Computed defect formation energy, maximum shift of a host atom and outward shift of the neighbours for gallium vacancies

The table below lists the defect formation energy, maximum shift of a host atom and outward shift of the neighbours of 14 gallium vacancies, all calculated with SevenNet-l3i5 in SevenNet 0.13.0.

```json
[
  {"crystal": "GaInO3", "crystal structure": "P6_3/mmc", "defect": "Ga vacancy, cell of 29 atoms", "defect formation energy (eV)": 8.877, "max. shift of a host atom (Å)": 0.2, "mean outward shift of neighbours (Å)": 0.163},
  {"crystal": "AlGa3O6", "crystal structure": "Cm", "defect": "Ga vacancy (site 2 of 3), cell of 39 atoms", "defect formation energy (eV)": 8.961, "max. shift of a host atom (Å)": 0.2, "mean outward shift of neighbours (Å)": 0.064},
  {"crystal": "GaAs", "crystal structure": "zinc blende", "defect": "Ga vacancy, cell of 31 atoms", "defect formation energy (eV)": 1.421, "max. shift of a host atom (Å)": 0.2, "mean outward shift of neighbours (Å)": -0.226},
  {"crystal": "AlGaIn2O6", "crystal structure": "R3", "defect": "Ga vacancy, cell of 39 atoms", "defect formation energy (eV)": 8.203, "max. shift of a host atom (Å)": 0.2, "mean outward shift of neighbours (Å)": 0.146},
  {"crystal": "AlGaInP3", "crystal structure": "Cm", "defect": "Ga vacancy, cell of 35 atoms", "defect formation energy (eV)": 3.438, "max. shift of a host atom (Å)": 0.3, "mean outward shift of neighbours (Å)": -0.178},
  {"crystal": "AlGa4As5", "crystal structure": "R3m", "defect": "Ga vacancy (site 4 of 4), cell of 39 atoms", "defect formation energy (eV)": 2.139, "max. shift of a host atom (Å)": 0.3, "mean outward shift of neighbours (Å)": -0.250},
  {"crystal": "Na2AlGaO4", "crystal structure": "Pc", "defect": "Ga vacancy, cell of 31 atoms", "defect formation energy (eV)": 9.591, "max. shift of a host atom (Å)": 0.3, "mean outward shift of neighbours (Å)": 0.224},
  {"crystal": "GaInSbAs", "crystal structure": "R3m", "defect": "Ga vacancy, cell of 27 atoms", "defect formation energy (eV)": 1.246, "max. shift of a host atom (Å)": 0.3, "mean outward shift of neighbours (Å)": -0.243},
  {"crystal": "AlGa3AsP3", "crystal structure": "R3m", "defect": "Ga vacancy (site 2 of 3), cell of 31 atoms", "defect formation energy (eV)": 2.341, "max. shift of a host atom (Å)": 0.3, "mean outward shift of neighbours (Å)": -0.283},
  {"crystal": "Ga2SiO5", "crystal structure": "Pnma", "defect": "Ga vacancy (6-fold site), cell of 31 atoms", "defect formation energy (eV)": 9.781, "max. shift of a host atom (Å)": 0.3, "mean outward shift of neighbours (Å)": 0.161},
  {"crystal": "MgScGaO4", "crystal structure": "Imma", "defect": "Ga vacancy, cell of 27 atoms", "defect formation energy (eV)": 8.039, "max. shift of a host atom (Å)": 0.3, "mean outward shift of neighbours (Å)": 0.292},
  {"crystal": "GaIn2N3", "crystal structure": "Imm2", "defect": "Ga vacancy, cell of 29 atoms", "defect formation energy (eV)": 7.188, "max. shift of a host atom (Å)": 0.4, "mean outward shift of neighbours (Å)": 0.264},
  {"crystal": "Al3Ga3As5N", "crystal structure": "Pmm2", "defect": "Ga vacancy (site 1 of 3), cell of 23 atoms", "defect formation energy (eV)": 2.107, "max. shift of a host atom (Å)": 0.7, "mean outward shift of neighbours (Å)": -0.179},
  {"crystal": "GaInP2", "crystal structure": "R3m", "defect": "Ga vacancy, cell of 27 atoms", "defect formation energy (eV)": 2.328, "max. shift of a host atom (Å)": 2.3, "mean outward shift of neighbours (Å)": -0.695}
]
```

Where the defect formation energy is higher, the outward shift of the neighbours tends to be larger too. With a defect formation energy of 8.961 eV, the Ga vacancy in AlGa3O6 outranks the Ga vacancy in GaIn2N3 at 7.188 eV. Its outward shift of the neighbours, however, comes out smaller: 0.064 Å for the Ga vacancy in AlGa3O6 against 0.264 Å for the Ga vacancy in GaIn2N3. The largest outward shift of the neighbours belongs to the Ga vacancy in MgScGaO4 (0.292 Å) and the smallest to the Ga vacancy in GaInP2 (−0.695 Å).

The defect energies apply to neutral defects and count atoms as exchanged with the pure elements.